Here are 8 films with (001) faces with their mean nearest-neighbour distance and surface energy. The values come from MACE-MPA-0 calculations run in MACE 0.3.16.

```
crystal	crystal structure	film	mean nearest-neighbour distance (Å)	surface energy (J/m²)
Mn2Co(001)	Fmmm	6.0 Å	2.4023	2.877
HfTiN2(001)	Pmmn	5.3 Å	2.1411	2.260
TiNbSi4(001)	C2/m	14.3 Å	2.4834	1.899
NiGe(001)	Pnma	5.8 Å	2.3692	1.206
NbGaSi2(001)	P2_1	5.0 Å	2.5260	0.818
Cd2Ni3Sn2(001)	C2/m	14.7 Å	2.5773	0.796
BaNi2As2(001)	C2/m	11.9 Å	2.5105	0.591
Mg2Zn(001)	C2/c	12.4 Å	2.9245	0.551
```

Broadly, the crystals with a larger mean nearest-neighbour distance are the ones with a lower surface energy, though there are exceptions. Mn2Co(001) and HfTiN2(001) go against it. The mean nearest-neighbour distance of Mn2Co(001) is larger than that of HfTiN2(001) (2.4023 Å and 2.1411 Å), but the surface energy of Mn2Co(001) is higher: 2.877 J/m² compared with 2.260 J/m². At the top end for mean nearest-neighbour distance is Mg2Zn(001) with 2.9245 Å. At the bottom is HfTiN2(001) with 2.1411 Å. TiNbSi4(001) and BaNi2As2(001) are practically tied on mean nearest-neighbour distance (2.4834 Å vs. 2.5105 Å), while the surface energy differs clearly (1.899 J/m² vs. 0.591 J/m²).